# Computed density, lattice parameter b and mean nearest-neighbour distance for a set of crystals of space group P2/m that contain arsenic

The table below collects the calculated density, lattice parameter b and mean nearest-neighbour distance of 11 crystals of space group P2/m that contain arsenic, obtained with PET-OMAD-S in UPET. Mean atomic masses are taken from the formula rather than from the calculations.

| crystal | density (g/cm³) | mean atomic mass (u) | b (Å) | mean nearest-neighbour distance (Å) |
|---|---|---|---|---|
| TaAsP | 9.55 | 95.62 | 3.309 | 2.5156 |
| Sc4Sb2AsP | 5.11 | 66.16 | 3.878 | 2.7204 |
| BaCaMg4As4 | 3.84 | 57.43 | 4.404 | 2.7548 |
| Y4Sb2AsP | 5.72 | 88.13 | 4.137 | 2.8971 |
| Al3InAs4 | 5.30 | 61.93 | 3.799 | 2.6216 |
| Ti4Sb2AsP | 6.14 | 67.61 | 3.634 | 2.5267 |
| NaLiSn4As4 | 5.51 | 80.45 | 3.981 | 2.7296 |
| Lu4Sb2AsP | 9.03 | 131.16 | 3.959 | 2.8174 |
| CsRbCd8As6 | 6.03 | 97.95 | 4.475 | 2.7829 |
| CaMgZn4As4 | 5.31 | 62.56 | 4.084 | 2.5655 |
| Ga2AsP | 4.73 | 61.34 | 3.922 | 2.3606 |

Across the table, the lattice parameter b is largest for CsRbCd8As6 (4.475 Å) and smallest for TaAsP (3.309 Å). Crystals with a larger mean nearest-neighbour distance mostly have a larger lattice parameter b as well.

One exception is Sc4Sb2AsP: its mean nearest-neighbour distance is larger than that of CaMgZn4As4 (2.7204 Å against 2.5655 Å), yet its lattice parameter b, 3.878 Å, is smaller than that of CaMgZn4As4, 4.084 Å. On average, the lattice parameter b is 3.806 Å for the 6 crystals that contain phosphorus, against 4.149 Å for the rest.